Calculated values of band gaps across crystals that contain rubidium

For 7 crystals that contain rubidium, we report the band gaps as obtained from calculations with PBE, run in FLEUR MaX-R8.1. Structural relaxation was done in a separate, earlier step with PBEsol, and the values here were computed on the resulting structures. The mean atomic mass in the table is not a result of the calculations but follows directly from the chemical formula.

```
crystal            structure  mean atomic mass (u)  band gap (eV)
RbAlO2                 Fd-3m                  36.1           3.50
RbAsO3      cubic perovskite                  41.7           0.00
RbLuF4                  R-3m                  56.1           6.38
Rb4HCl3                 Imma                  56.2           3.49
RbHfCu3Se4             P-43m                  85.6           1.00
RbI                CsCl type                 106.2           3.59
RbBi2            cubic Laves                 167.8           0.00
```

No clear trend connects the band gap with the mean atomic mass here.

The band gaps in this data set were calculated with PBE, which usually gives values smaller than those measured.